# Formation energy and mean nearest-neighbour distance for a set of crystals that contain platinum

Using PBEsol in VASP, we obtained the formation energy and mean nearest-neighbour distance of 21 crystals that contain platinum. The table shows them.

```
crystal,structure,formation energy (eV/atom),mean nearest-neighbour distance (Å)
Ni5Pt3Si5Ge3,Pm,-0.547,2.34
Fe2Ni2Pt,Cm,-0.060,2.48
PtSi,Pmma,-0.305,2.53
AgPt2AsO4,Immm,-0.240,1.97
Al5Cu4Pt3,Cmm2,-0.270,2.44
MnCoCuPt,Pmmm,-0.057,2.56
Zr2CuPt,P4/mmm,-0.550,2.82
NiPt,CsCl type,-0.007,2.55
AgPt3,Cmmm,-0.012,2.75
Rb2PtI6,Fm-3m,-0.989,2.95
Fe2PdPt5,I4/mmm,-0.168,2.72
AlGa7Pt4,Amm2,-0.621,2.55
Pt4Te2Se3S3,Pm,-0.385,2.47
Co2Ni3Pt3,P4mm,-0.012,2.51
Zn2Al2Pd5Pt7,I-42m,-0.499,2.72
Ti2CoPtSi2,P2_1/m,-0.984,2.39
Zn2InCd3Pt2,I4mm,-0.163,2.78
ZnPt3O6,Cmmm,-0.805,2.01
Pt3SnTe8,P-3m1,-0.347,2.73
NiPd6PtSi4Ge4,Cm,-0.544,2.42
Al6Cu3PtRu2,P4/mmm,-0.539,2.57
```

We find no clear link between formation energy and mean nearest-neighbour distance in these crystals. The formation energy is highest for NiPt, at -0.007 eV/atom, and lowest for Rb2PtI6, at -0.989 eV/atom.